# Calculated shear modulus and Poisson's ratio, crystals of space group P-43m that contain phosphorus

The shear modulus and Poisson's ratio given here for 7 crystals of space group P-43m that contain phosphorus came from PET-OMat-S calculations run in UPET 0.3.1. Unlike the other columns, the mean atomic mass came directly from the formula of each crystal.

<table>
<tr><th>crystal</th><th>shear modulus (GPa)</th><th>mean atomic mass (u)</th><th>Poisson's ratio</th></tr>
<tr><td>AlIn3P4</td><td>34.2</td><td>61.92</td><td>0.276</td></tr>
<tr><td>Li4Zn4As3P</td><td>49.8</td><td>45.42</td><td>0.194</td></tr>
<tr><td>Li4Zn4AsP3</td><td>54.4</td><td>38.09</td><td>0.137</td></tr>
<tr><td>Al4As3P</td><td>41.2</td><td>45.46</td><td>0.257</td></tr>
<tr><td>SrLiAl3P4</td><td>12.2</td><td>33.27</td><td>0.402</td></tr>
<tr><td>B4PN3</td><td>249.7</td><td>14.53</td><td>0.157</td></tr>
<tr><td>Al3InP4</td><td>41.8</td><td>39.96</td><td>0.265</td></tr>
</table>

At the two ends of the range of shear modulus stood B4PN3 with 249.7 GPa and SrLiAl3P4 with 12.2 GPa. A higher shear modulus tended to go with a lower Poisson's ratio in this table.

An example that did not follow was B4PN3 against Li4Zn4AsP3. The shear modulus was 249.7 GPa for B4PN3 and 54.4 GPa for Li4Zn4AsP3, yet the Poisson's ratio of B4PN3 (0.157) was higher than that of Li4Zn4AsP3 (0.137). The 4 crystals that contain aluminium averaged 32.4 GPa in shear modulus, while all other crystals averaged 118.0 GPa.